### Computed mean nearest-neighbour distance and density across crystals of three elements

This table summarizes mean nearest-neighbour distance and density of 12 crystals of three elements, as computed at the r2SCAN+D3(BJ) level with VASP 6.6.1. Mean atomic mass is derived from composition, not from the calculations.

| crystal | structure | mean atomic mass (u) | mean nearest-neighbour distance (Å) | density (g/cm³) |
|---|---|---|---|---|
| ZnH2O2 | P-3m1 | 19.9 | 1.1948 | 4.188 |
| Mg4SiGe | P4/mmm | 33.0 | 2.7283 | 2.622 |
| Ga4PN3 | P-6m2 | 44.0 | 1.9644 | 4.137 |
| Sb2I2F11 | C2 | 47.1 | 1.9881 | 4.547 |
| TiPBr | P3m1 | 52.9 | 2.4895 | 4.033 |
| VSb2S6 | R3 | 54.1 | 2.4027 | 3.988 |
| MgGeAs2 | Pna2_1 | 61.7 | 2.4579 | 4.209 |
| BiSb3S8 | Cm | 69.2 | 2.3543 | 4.826 |
| SnSeS | P3m1 | 76.6 | 2.6247 | 5.181 |
| SbAs3Se6 | Pmc2_1 | 82.0 | 2.4706 | 5.345 |
| Hf2SeS3 | Imm2 | 88.7 | 2.5558 | 6.445 |
| RbHgBr3 | cubic perovskite | 105.2 | 3.0011 | 5.126 |

In general, density and mean atomic mass rise together in this set. This does not hold for ZnH2O2 and VSb2S6: ZnH2O2 has the higher density (4.188 g/cm³ against 3.988 g/cm³), but its mean atomic mass is lower (19.9 u against 54.1 u). Although its atoms are heavier, VSb2S6 is the less dense of the two. The reason is its larger volume per atom, 22.5 Å³ against 7.9 Å³ for ZnH2O2, since density equals mean atomic mass over volume per atom. The 3 crystals that contain selenium have a mean density of 5.657 g/cm³, the others 4.186 g/cm³. With a density of 4.188 g/cm³, ZnH2O2 is close to MgGeAs2 (4.209 g/cm³). Their mean atomic masses, however, are 19.9 u and 61.7 u. Among all entries, Hf2SeS3 has the highest density at 6.445 g/cm³, while Mg4SiGe has the lowest at 2.622 g/cm³.